Maximum zone-centre phonon frequency without LO shift and Poisson's ratio computed for crystals that contain lithium

The data set contains 6 crystals that contain lithium. For each, the maximum zone-centre phonon frequency without LO shift and Poisson's ratio were calculated with PBE, using VASP.

| crystal | structure | max. phonon at Γ, no LO shift (cm⁻¹) | Poisson's ratio |
|---|---|---|---|
| Li4FeF7 | F-43m | 641.0 | 0.3609 |
| CsLiWO4 | F-43m | 952.9 | 0.3326 |
| NaLiCu2O4 | P-1 | 629.9 | 0.2878 |
| LiPO2 | R-3m | 536.8 | 0.2853 |
| Li2AgBi | Cmcm | 340.2 | 0.2613 |
| LiSc2Ga2 | P4/mbm | 391.8 | 0.2606 |

The Poisson's ratio and the maximum zone-centre phonon frequency without LO shift broadly increase together: where the Poisson's ratio is higher, the maximum zone-centre phonon frequency without LO shift is usually higher. Li4FeF7 and CsLiWO4 run against the tendency: with a Poisson's ratio of 0.3609 against 0.3326, Li4FeF7 has the higher Poisson's ratio, whereas its maximum zone-centre phonon frequency without LO shift, 641.0 cm⁻¹ against 952.9 cm⁻¹, is lower. Values of the Poisson's ratio lie between 0.2606, for LiSc2Ga2, and 0.3609, for Li4FeF7.